Calculated band gap and mean nearest-neighbour distance of sheets that contain lead

Below are the band gap and mean nearest-neighbour distance of 15 sheets that contain lead. They were calculated with LDA. The program was VASP 6.6.1.

| crystal | form | band gap (eV) | mean nearest-neighbour distance (Å) |
|---|---|---|---|
| PbI2 | single layer | 2.4 | 3.18 |
| PbBi2Te4 | single layer | 0.9 | 3.09 |
| PbIBr | single layer | 2.2 | 3.05 |
| PbBr2 | single layer | 2.6 | 2.99 |
| PbSb2Te2Se2 | single layer | 0.2 | 2.92 |
| CdPbTe2 | 3 layers | 0.4 | 2.84 |
| PbSe | parallel, Pb over Se | 0.7 | 2.77 |
| ZnPbTe2 | 3 layers | 0.5 | 2.72 |
| SnPb3Se2S2 | single layer | 1.2 | 2.69 |
| PbS | single layer | 1.5 | 2.66 |
| Sn3PbSe2S2 | single layer | 1.0 | 2.64 |
| GeSnPb2S4 | single layer | 0.8 | 2.56 |
| TiPbBr6 | single layer | 1.4 | 2.54 |
| GePbTeC | single layer | 0.0 | 2.25 |
| MgPb2O3 | single layer | 2.7 | 2.07 |

Sorting these crystals by band gap gives no clear pattern in the mean nearest-neighbour distance. The largest mean nearest-neighbour distance belongs to PbI2. The smallest mean nearest-neighbour distance belongs to MgPb2O3.